# Table of density of states near the Fermi level and volume per atom for crystals that contain ruthenium

The table lists density of states near the Fermi level and volume per atom for 10 crystals that contain ruthenium. All values were calculated at the PBE level with CP2K 2026.2.

```
crystal	DOS within 0.2 eV of the Fermi level (states/eV per atom)	volume per atom (Å³)
Sr2HfRuO6 (C2/m)	0.28	13.189
TaNbCoRu5 (Immm)	1.15	14.478
InRu (CsCl type)	1.17	17.113
TiTaCuRu (F-43m)	0.76	15.207
NiPd2RuSi4 (Pm)	0.29	13.996
Al2Ru (CdI2 type)	0.62	15.043
CuRu3 (R-3m)	0.94	13.674
NbRu (R-3m)	1.30	16.148
PtRu3 (R-3m)	1.06	14.283
IrRuSi2 (Pmn2_1)	0.33	13.840
```

Crystals with a higher density of states near the Fermi level mostly have a larger volume per atom as well. TaNbCoRu5 breaks the pattern when set beside TiTaCuRu. Its density of states near the Fermi level is higher (1.15 states/eV per atom against 0.76 states/eV per atom). Its volume per atom, however, is smaller (14.478 Å³ against 15.207 Å³).

Likewise, CuRu3 and NiPd2RuSi4 do not follow the tendency. The density of states near the Fermi level is higher for CuRu3 (0.94 states/eV per atom) than for NiPd2RuSi4 (0.29 states/eV per atom). The volume per atom of CuRu3 is nonetheless smaller (13.674 Å³ vs. 13.996 Å³). Of all entries, InRu has the largest volume per atom, 17.113 Å³. Sr2HfRuO6 has the smallest one, 13.189 Å³.